Crystals of space group P3m1 that contain oxygen: computed band gap and formation energy

The table lists the band gap and formation energy of 7 crystals of space group P3m1 that contain oxygen, which we calculate with PBE in GPAW 26.7.0.

| crystal | band gap (eV) | formation energy (eV/atom) |
|---|---|---|
| FeNiO2 | 0.0 | -0.64 |
| YCuTeO | 0.0 | -1.54 |
| MgZn2HgO4 | 0.0 | -1.38 |
| GeSn3O8 | 1.4 | -1.26 |
| LuScBi2O6 | 1.7 | -2.19 |
| Ti3CO8 | 2.7 | -2.41 |
| Si3CO8 | 5.0 | -2.08 |

Sorting by formation energy, we find that the band gap mostly falls as the formation energy rises. GeSn3O8 departs from this tendency. Its formation energy is higher than that of YCuTeO (-1.26 eV/atom against -1.54 eV/atom), but its band gap is larger (1.4 eV against 0.0 eV).

We expect the band gaps calculated with PBE to be smaller than measured values in most cases.